The table lists 6 films with (11-20) faces with their surface energy and density of states near the Fermi level. All values come from PBE calculations run in SIESTA 5.4.2.

```
crystal        crystal structure   film  surface energy (J/m²)  DOS within 0.2 eV of the Fermi level (states/eV per atom)
TaVN2(11-20)               P-6m2  5.7 Å                    3.0                                                        0.7
CoPdO2(11-20)               R-3m  8.6 Å                    1.5                                                        0.6
VNiF(11-20)                  R3m  5.2 Å                    1.4                                                        0.8
InNiCu(11-20)               P3m1  4.2 Å                    1.2                                                        0.6
LiCuPb(11-20)           P6_3/mmc  7.0 Å                    0.7                                                        0.4
LiAgH3(11-20)                R3c  5.0 Å                    0.2                                                        0.0
```

Put the surface energy next to the density of states near the Fermi level. Where the surface energy is higher, the density of states near the Fermi level is mostly higher as well. Compare TaVN2(11-20) with VNiF(11-20). The surface energy is 3.0 J/m² for TaVN2(11-20) and 1.4 J/m² for VNiF(11-20). The density of states near the Fermi level is 0.7 states/eV per atom for TaVN2(11-20) and 0.8 states/eV per atom for VNiF(11-20). So here the trend breaks, since the density of states near the Fermi level of TaVN2(11-20) is lower. In the table, VNiF(11-20) has the highest density of states near the Fermi level. That value is 0.8 states/eV per atom. At the other end sits LiAgH3(11-20), with 0.0 states/eV per atom.